In this example, VASP and SCAN were used to calculate the ionisation energy and minimum direct gap for 11 films that contain magnesium, and the results are collected in the table below. These calculations start from structures that had already been relaxed with PBEsol.

| crystal | crystal structure | film | ionisation energy (eV) | minimum direct gap (eV) |
|---|---|---|---|---|
| Mg2Ge(111) | antifluorite | 7.3 Å | 3.438 | 1.1 |
| MgGeN2(11-20) | P3m1 | 9.6 Å | 5.042 | 1.0 |
| Mg2SeS(010) | Pmmn | 21.3 Å | 5.214 | 2.8 |
| Mg2AsI(11-20) | P3m1 | 4.1 Å | 5.228 | 2.3 |
| MgGeAs2(010) | Pna2_1 | 12.6 Å | 5.416 | 1.5 |
| Mg2OsH6(111) | Fm-3m | 3.8 Å | 5.432 | 4.2 |
| Mg2AsCl(11-20) | R3m | 8.7 Å | 5.484 | 1.3 |
| Mg3H2I2Cl2(100) | – | 7 Å, I at the surface | 5.900 | 2.9 |
| MgSnO3(0001) | R-3 | 18.8 Å | 6.502 | 3.6 |
| MgWO4(110) | I4_1/amd | 7.1 Å | 7.548 | 4.2 |
| Mg3H2Cl4(100) | – | 7 Å, Cl at the surface | 7.784 | 5.1 |

As a general pattern, the ionisation energy tends to be higher where the minimum direct gap is larger. Some crystals may not follow it. Looking closely, Mg2SeS(010) and Mg2AsCl(11-20) do not fit the pattern. The minimum direct gap is 2.8 eV for Mg2SeS(010) and 1.3 eV for Mg2AsCl(11-20), while the ionisation energy is 5.214 eV for Mg2SeS(010) and 5.484 eV for Mg2AsCl(11-20), so the ionisation energy of Mg2SeS(010) is lower. A second exception appears when we compare Mg2OsH6(111) with Mg3H2I2Cl2(100). Of the two, Mg2OsH6(111) has the larger minimum direct gap (4.2 eV against 2.9 eV), yet its ionisation energy is lower than that of Mg3H2I2Cl2(100) (5.432 eV against 5.900 eV). A quick scan shows that the minimum direct gap ranges from 1.0 eV for MgGeN2(11-20) up to 5.1 eV for Mg3H2Cl4(100). Splitting the table into two groups helps. Those that contain germanium, 3 crystals in all, average 1.2 eV in minimum direct gap, compared with 3.3 eV for the rest.